A table of maximum zone-centre phonon frequency without LO shift, mean nearest-neighbour distance and Young's modulus for crystals that contain oxygen

The table below lists the maximum zone-centre phonon frequency without LO shift, mean nearest-neighbour distance and Young's modulus of 11 crystals that contain oxygen, all calculated with SevenNet-0 in SevenNet.

```
crystal      structure  max. phonon at Γ, no LO shift (cm⁻¹)  mean nearest-neighbour distance (Å)  Young's modulus (GPa)
Rb3K3Cu2O2       P-4m2                                254.48                                 2.96                  26.23
TiSiO4          C222_1                               1141.41                                 1.69                  44.25
NaSc2AuO4         C2/m                                684.68                                 2.08                  82.32
Ti2CO6            C222                               1166.63                                 1.58                  61.42
Mg3CdCu4O8        Amm2                                556.90                                 2.00                 100.35
PtRuO4            Cmmm                                646.56                                 1.98                 160.98
GaInCuAgO4        P3m1                                697.50                                 2.01                  86.30
HfNbO4           P-4m2                                552.51                                 2.04                 116.02
SiCO4               P2                               1219.93                                 1.45                 161.13
Zn4SiSnO8         C2/m                                641.49                                 1.92                 149.80
Ba4Sn3PbO12      Im-3m                                707.73                                 2.27                 187.61
```

Ba4Sn3PbO12 stands out with the highest Young's modulus, 187.61 GPa, whereas the lowest value, 26.23 GPa, is found for Rb3K3Cu2O2. Across this set, knowing the maximum zone-centre phonon frequency without LO shift of a crystal says little about its Young's modulus. GaInCuAgO4 and Ba4Sn3PbO12 have nearly the same maximum zone-centre phonon frequency without LO shift (697.50 cm⁻¹ and 707.73 cm⁻¹), yet their Young's modulus differs clearly, 86.30 GPa against 187.61 GPa. For the 3 crystals that contain copper, the mean Young's modulus comes to 70.96 GPa, and for the rest it comes to 120.44 GPa.